The following data cover 8 crystals that contain arsenic. Their Fermi velocity and formation energy were calculated with PBEsol, using GPAW 26.7.0. Unlike the other values, the mean atomic mass is fixed by the formula and was not calculated.

| crystal | mean Fermi velocity (×10⁵ m/s) | mean atomic mass (u) | formation energy (eV/atom) |
|---|---|---|---|
| TiWAsP (Imm2) | 2.934 | 84.40 | -0.71 |
| MgSiAs2 (P3m1) | 2.990 | 50.56 | -0.11 |
| MgPbAsP (R3m) | 3.143 | 84.35 | -0.03 |
| HgRuAs2 (R3m) | 3.702 | 112.88 | 0.30 |
| CoNiSbAs (P3m1) | 4.675 | 78.58 | -0.26 |
| Cd2AsI (R-3m) | 6.369 | 106.66 | -0.24 |
| InTlAs2 (P4/mmm) | 7.973 | 117.26 | 0.11 |
| AlBAsN (Cm) | 8.983 | 31.68 | -0.34 |

The values of Fermi velocity span the interval between TiWAsP, with 2.934 ×10⁵ m/s, and AlBAsN, with 8.983 ×10⁵ m/s. Judged from this table, formation energy and Fermi velocity are not related in any obvious manner.